Each of the 12 crystals that contain aluminium in the table was calculated with PET-OMAD-S in UPET 0.3.1, and the columns give the linear thermal expansion coefficient at 300 K, formation energy and Grüneisen parameter that came out.

```
crystal,structure,linear thermal expansion at 300 K (×10⁻⁶/K),formation energy (eV/atom),Grüneisen parameter at 300 K
Al3Sb2P,P3m1,2.87,-0.2018,0.356
GaAlN2,P3m1,3.22,-1.0481,0.722
Al2GaInN4,P-42m,3.28,-0.8478,0.705
Al2AsP,P-4m2,3.62,-0.4942,0.497
AlIn2P3,Imm2,4.13,-0.3202,0.563
Sc3AlIr4,Im-3m,7.94,-0.9779,1.757
HfAl3B8,P6/mmm,8.81,-0.2509,1.651
TiAlAgIr,F-43m,11.26,-0.5165,2.302
TaNbAl6,Cmmm,13.23,-0.3659,2.042
HfAl3,Cu3Au type,14.32,-0.3733,2.006
AlAg,R-3m,17.44,-0.0977,2.094
Al2CuAg,P-6m2,21.28,-0.0962,2.537
```

- Most crystals with a larger linear thermal expansion coefficient at 300 K also show a larger Grüneisen parameter, but this holds as a tendency rather than a rule.
- Compare Al2AsP with GaAlN2. Although Al2AsP has a larger linear thermal expansion coefficient at 300 K (3.62 ×10⁻⁶/K versus 3.22 ×10⁻⁶/K), its Grüneisen parameter is smaller (0.497 versus 0.722).
- HfAl3 and TiAlAgIr do not follow the tendency either. With 14.32 ×10⁻⁶/K for HfAl3 and 11.26 ×10⁻⁶/K for TiAlAgIr, the linear thermal expansion coefficient at 300 K is larger for HfAl3, while the Grüneisen parameter is smaller for HfAl3, at 2.006 against 2.302.
- In the Grüneisen parameter column the two ends are Al2CuAg and Al3Sb2P: Al2CuAg has the largest Grüneisen parameter with 2.537, and Al3Sb2P the smallest Grüneisen parameter with 0.356.
- The mean Grüneisen parameter is 0.472 among the 3 crystals that contain phosphorus and 1.757 among the rest.